### Films with (111) faces: density of states near the Fermi level and net spin moment per atom

The table below lists 7 films with (111) faces with their density of states near the Fermi level and net spin moment per atom, all of them calculated with revPBE in FLEUR MaX-R8.1. Before any of this, the structures had been relaxed with a different method, PBEsol.

```
crystal     crystal structure                    film  DOS within 0.2 eV of the Fermi level (states/eV per atom)  net moment per atom (μB)
Fe3Ni(111)         Cu3Au type                   4.1 Å                                                       1.08                      2.23
CoPt(111)                   –  8 Å, Pt at the surface                                                       0.89                      0.96
Fe(111)                   bcc                  11.3 Å                                                       1.14                      2.26
MnPt3(111)         Cu3Au type                   6.7 Å                                                       1.06                      1.13
Fe3Ge(111)         Cu3Au type                   4.1 Å                                                       1.00                      1.72
VPt3(111)          Cu3Au type                   8.9 Å                                                       1.15                      0.22
Mn3Ge(111)         Cu3Au type                  10.4 Å                                                       1.15                      1.39
```

If you try to line up the densities of states near the Fermi level against the net spin moments per atom, no clear pattern comes out for these crystals.